Calculations with PBE in the unnamed plane-wave code provided the minimum direct gap, mean nearest-neighbour distance and ionisation energy of the 19 films that contain zinc in the table.

| crystal | crystal structure | film | minimum direct gap (eV) | mean nearest-neighbour distance (Å) | ionisation energy (eV) |
|---|---|---|---|---|---|
| CaZn2CdO4(110) | – | 9 Å, Ca at the surface | 1.143 | 2.1846 | 3.9 |
| MgZn2Te3(11-20) | P3m1 | 8.9 Å | 1.942 | 2.6557 | 5.4 |
| ZnS(10-10) | P6_3mc | 11.1 Å | 0.946 | 2.2670 | 5.1 |
| MgZnCd2S2O2(110) | Amm2 | 3.5 Å | 2.333 | 2.0331 | 5.8 |
| ZnHgO2(11-20) | P3m1 | 3.4 Å | 2.139 | 1.8941 | 6.0 |
| Li5Zn7Ag2P7(110) | – | 14 Å, Ag at the surface | 0.575 | 2.4685 | 4.5 |
| Zn2SeS(11-20) | – | 8 Å, S at the surface | 2.150 | 2.3316 | 6.0 |
| Zn2Hg2TeSe2S(11-20) | R3m | 10.7 Å | 0.823 | 2.4901 | 5.4 |
| ZnCdTe2(11-20) | P3m1 | 11.3 Å | 1.521 | 2.7071 | 5.3 |
| ZnO(10-10) | wurtzite | 5.7 Å | 1.321 | 1.8933 | 5.8 |
| ZnSnO3(001) | C2/m | 7.6 Å | 1.696 | 1.9720 | 7.7 |
| MgZnCdO3(11-20) | P3m1 | 4.7 Å | 1.188 | 1.9414 | 5.4 |
| Mg3ZnO4(11-20) | R-3m | 6.0 Å | 1.440 | 2.0057 | 4.8 |
| MgZn3O4(11-20) | R-3m | 7.6 Å | 0.277 | 2.0519 | 4.8 |
| ZnGeP2(110) | I-42d | 3.9 Å | 1.371 | 2.2736 | 5.7 |
| TiZnO3(010) | Pna2_1 | 7.6 Å | 2.949 | 1.8750 | 7.1 |
| Zn2Cd2Te3Se(11-20) | R3m | 4.4 Å | 2.021 | 2.6049 | 5.5 |
| CaZn2Sb2(10-11) | – | 14 Å, Zn at the surface | 0.472 | 2.7696 | 3.9 |
| Mg2Zn3SnSe3S3(10-10) | P31m | 18.1 Å | 1.337 | 2.4475 | 4.8 |

Although the ionisation energy of Zn2Hg2TeSe2S(11-20) (5.4 eV) is close to that of Zn2Cd2Te3Se(11-20) (5.5 eV), their minimum direct gap differs markedly: 0.823 eV against 2.021 eV. Crystals with a higher ionisation energy tend to have a larger minimum direct gap, although not without exception. An exception is Zn2Hg2TeSe2S(11-20): its ionisation energy is higher than that of Mg3ZnO4(11-20) (5.4 eV against 4.8 eV), yet its minimum direct gap is smaller (0.823 eV against 1.440 eV).